### Point defects in crystals that contain silicon compared by density of states near the Fermi level and substitution energy

Calculations with PBEsol in VASP 6.6.1 give the density of states near the Fermi level and substitution energy shown here. The set holds 9 point defects in crystals that contain silicon.

| crystal | crystal structure | defect | DOS within 0.4 eV of the Fermi level (states/eV per atom) | substitution energy (eV) |
|---|---|---|---|---|
| Si5C | I-4m2 | Ge-doped, cell of 54 atoms | 0.11 | 0.16 |
| Si3C | Pm | Al-doped, cell of 24 atoms | 0.13 | -0.56 |
| W3MoSi8 | P2/m | Nb-doped, cell of 24 atoms | 0.18 | -0.36 |
| SrAl2Si2 | P-3m1 | Cd-doped, cell of 30 atoms | 0.19 | 0.62 |
| SiSn | Cm | Sb-doped, cell of 32 atoms | 0.20 | 0.38 |
| Co3PdSi4 | R3 | Al-doped, cell of 32 atoms | 0.39 | 2.49 |
| Ti8Si7Ge | Pmmm | As-doped, cell of 32 atoms | 0.59 | 0.17 |
| Zr3Ti3SiGe2 | P-62m | Sb-doped, cell of 54 atoms | 0.71 | 0.17 |
| ZrTiCoSi2 | I-4m2 | Mn-doped, cell of 25 atoms | 0.81 | 2.95 |

There is a tendency here. Crystals with a higher substitution energy mostly show a higher density of states near the Fermi level too. Cd-doped SrAl2Si2 goes against this. Its substitution energy is higher than that of As-doped Ti8Si7Ge, 0.62 eV against 0.17 eV. Yet its density of states near the Fermi level is lower: 0.19 states/eV per atom against 0.59 states/eV per atom. Substitution energy spans from -0.56 eV for Al-doped Si3C to 2.95 eV for Mn-doped ZrTiCoSi2. So Mn-doped ZrTiCoSi2 has the highest substitution energy and Al-doped Si3C the lowest substitution energy.

All defects here are neutral. Energies refer to atoms exchanged with the pure elements.